The transverse speed of sound, longitudinal speed of sound and elastic constant C33 below were calculated for 13 crystals of space group P3m1 with PBE, using VASP. Some of these crystals exist only on paper, and calculations like these do not show which can be made.

```
crystal    transverse speed of sound (km/s)  longitudinal speed of sound (km/s)  C33 (GPa)
CdHg2Te3                               1.38                               2.763      58.82
Cd2HgSeS2                              1.66                               3.510      81.90
ZnCd3SeS3                              2.00                               4.104      94.98
Zn4TeSe2S                              2.27                               4.217     108.04
GaIn2As2P                              2.43                               4.323     111.76
ZnBeTeSe                               2.54                               4.448     127.70
AlGaSbAs                               2.69                               4.644     118.11
AlIn2As2P                              2.63                               4.692     116.01
AlRh                                   2.81                               5.493     327.37
YAlO3                                  3.13                               5.521      49.05
Al2BAs3                                3.45                               5.942     182.73
ScInN2                                 3.07                               6.165     162.45
Al3AsPN                                3.47                               6.706     199.76
```

Elastic constant C33 ranges from 49.05 GPa for YAlO3 to 327.37 GPa for AlRh. The longitudinal speed of sound is mostly higher where the elastic constant C33 is higher. Compare GaIn2As2P with YAlO3. With 111.76 GPa, GaIn2As2P has the higher elastic constant C33 (against 49.05 GPa), yet its longitudinal speed of sound of 4.323 km/s is lower than the 5.521 km/s of YAlO3. AlRh likewise runs against the trend. Its elastic constant C33 of 327.37 GPa is higher than the 162.45 GPa of ScInN2, while its longitudinal speed of sound of 5.493 km/s is lower than the 6.165 km/s of ScInN2. Averaged over the 3 crystals that contain cadmium, the elastic constant C33 is 78.57 GPa. Over the remaining crystals it is 150.30 GPa.